Calculations with r2SCAN+D3(BJ) in the unnamed plane-wave code give the lattice parameter a and band gap of the 11 crystals of space group R-3 shown in the table.

```
crystal   a (Å)  band gap (eV)
Ni2PtSe6   6.25           0.00
GeSbTe3    7.27           0.37
Cu2GeCl6   6.18           0.65
InGeTe3    7.14           0.90
SiBiTe3    7.30           1.05
ZnSiSe3    6.30           1.26
LiSbO3     5.19           3.86
LiNbO3     5.19           4.42
TiZnF6     5.04           4.58
NaTaO3     5.32           5.25
Al2O3      4.79           6.99
```

Among these crystals the band gap is largest for Al2O3 (6.99 eV) and smallest for Ni2PtSe6 (0.00 eV). A larger band gap tends to go with a smaller lattice parameter a. SiBiTe3 departs from this: its band gap is larger than that of Ni2PtSe6 (1.05 eV against 0.00 eV), yet its lattice parameter a is larger (7.30 Å against 6.25 Å). The comparison of ZnSiSe3 with Cu2GeCl6 also runs counter to the tendency. The band gap of ZnSiSe3 is larger (1.26 eV against 0.65 eV), while its lattice parameter a (6.30 Å) is larger than that of Cu2GeCl6 (6.18 Å). The 4 crystals that contain oxygen have a mean band gap of 5.13 eV, the others one of 1.26 eV.